### Single layers: ionisation energy, electron affinity and minimum direct gap

This table lists the ionisation energy, electron affinity and minimum direct gap of 18 single layers. The values were calculated with PBE0@PBE in GPAW 26.7.0. Before these calculations, all structures were relaxed with rev-vdW-DF2.

\begin{tabular}{lrrr}
\hline
crystal & ionisation energy (eV) & electron affinity (eV) & minimum direct gap (eV) \\
\hline
Sn2BiSb3Te8 & 5.24 & 3.9 & 1.6 \\
GeSnTe2 & 4.99 & 3.3 & 1.7 \\
Pb2TeSe & 4.93 & 3.1 & 1.9 \\
Sb2Se3 & 5.88 & 3.9 & 2.0 \\
PtSn3Se8 & 6.67 & 4.5 & 2.3 \\
Si3H & 5.30 & 3.1 & 2.8 \\
ZrSeS & 6.66 & 4.4 & 3.0 \\
MoS2 & 6.53 & 3.4 & 3.1 \\
CdPSe3 & 6.58 & 3.6 & 3.2 \\
GaSe & 6.63 & 3.2 & 3.6 \\
InBr & 5.85 & 1.9 & 4.0 \\
SiC & 5.85 & 1.8 & 4.1 \\
AlPN2 & 6.89 & 3.4 & 4.1 \\
PbO & 5.82 & 1.5 & 4.3 \\
PbBr2 & 8.02 & 3.6 & 4.8 \\
PbSeO3 & 7.20 & 1.6 & 5.8 \\
BN & 7.02 & 0.7 & 6.9 \\
ZrSnF6 & 8.13 & 1.0 & 7.1 \\
\hline
\end{tabular}

The ionisation energy ranges from 4.93 eV for Pb2TeSe to 8.13 eV for ZrSnF6. In most cases, a higher ionisation energy goes with a larger minimum direct gap. The trend does not hold for PtSn3Se8 and PbO. PtSn3Se8 has an ionisation energy of 6.67 eV, while PbO has 5.82 eV. However, PtSn3Se8 has a minimum direct gap of 2.3 eV, which is smaller than the 4.3 eV of PbO. Another case is ZrSeS compared with SiC. Here ZrSeS has 6.66 eV for the ionisation energy and SiC has 5.85 eV. For the minimum direct gap, the value of ZrSeS is 3.0 eV and that of SiC is 4.1 eV. This means that ZrSeS has the higher ionisation energy but a smaller minimum direct gap. Of the crystals in the table, 3 contain tellurium. Their mean ionisation energy is 5.05 eV. The mean ionisation energy of all others is 6.60 eV.